This brief records the distance to the site's neighbours and change in volume per atom calculated for 8 point defects in crystals that contain tellurium. All values came from PET-OMat-S calculations run in UPET.

```
crystal     crystal structure                      defect  mean distance to neighbours (Å)  change in volume (%)
RuTe2                    Pa-3  Bi-doped, cell of 24 atoms                           3.0317                 6.750
ZnCdTe2                  P3m1  Al-doped, cell of 36 atoms                           2.7070                 0.670
Zn6Te3SeS2               P31m  Li-doped, cell of 36 atoms                           2.6208                 0.217
Cd4TeSe2S                Pmm2                     12.5% P                           2.5120                -0.645
PdTe2               CdI2 type  Ni-doped, cell of 27 atoms                           2.6255                -0.995
Pb3TeS2                 P-3m1  As-doped, cell of 24 atoms                           3.0437                -2.133
ZnCd3Te3Se                R3m  Cu-doped, cell of 32 atoms                           2.6056                -2.365
HgTe              zinc blende                    12.5% As                           2.6290                -3.273
```

No clear relation between the distance to the site's neighbours and the change in volume per atom appeared in this table.